**Ionisation energy, mean nearest-neighbour distance and band gap for a set of films with (100) faces that contain selenium**

The following 9 films with (100) faces that contain selenium were calculated with PBE in GPAW, and the table gives their ionisation energy, mean nearest-neighbour distance and band gap.

```
crystal,crystal structure,film,ionisation energy (eV),mean nearest-neighbour distance (Å),band gap (eV)
Si3Se2O4(100),–,"8 Å, Se at the surface",5.760,1.769,3.4
PdSeS(100),Pca2_1,8.8 Å,5.249,2.285,0.7
MgZn2SeS2(100),I-4m2,6.0 Å,5.756,2.361,2.2
In2SeS2(100),C2,9.9 Å,5.923,2.545,0.9
ScSnSe2I(100),I-4m2,4.5 Å,5.726,2.636,1.6
GaInTeSe(100),C2,12.7 Å,5.086,2.679,0.8
BiSbSe3(100),Pnma,11.6 Å,5.324,2.718,1.0
GaTlTeSe(100),P4/mbm,12.7 Å,5.438,2.723,0.7
Te5Se(100),C2,17.5 Å,4.998,2.751,0.3
```

There is a tendency for the ionisation energy to be higher in crystals whose band gap is larger, with some exceptions. A counterexample is MgZn2SeS2(100) against In2SeS2(100): its band gap is larger (2.2 eV against 0.9 eV), but its ionisation energy of 5.756 eV is lower than the 5.923 eV of In2SeS2(100). Of the crystals listed, In2SeS2(100) has the highest ionisation energy, at 5.923 eV, and Te5Se(100) the lowest, at 4.998 eV. Splitting the table by whether the crystals contain tellurium gives mean ionisation energies of 5.174 eV for those 3 crystals and 5.623 eV for the others.